## Formation energy and density of crystals of space group P3m1

The table lists the formation energy and density of 9 crystals of space group P3m1, calculated with PBE in VASP.

```
crystal       formation energy (eV/atom)  density (g/cm³)
In2Ni2Bi                           −0.02             9.19
InCu7Ag2Sn2                         0.06             8.96
NiCuSn2                            −0.14             8.15
SiSnPb4                             0.32             7.05
TiTaAl2                            −0.06             6.84
LiInTeSe                           −0.63             5.46
GaSbN2                              0.23             5.35
NbSi2Ge2C                           0.25             5.34
Al4Ga4Sb5As3                       −0.22             4.58
```

Of all entries, SiSnPb4 has the highest formation energy (0.32 eV/atom) and LiInTeSe the lowest (−0.63 eV/atom). Here the density says little about the formation energy. For the 3 crystals that contain indium, the mean formation energy is −0.20 eV/atom. For the rest it is 0.06 eV/atom.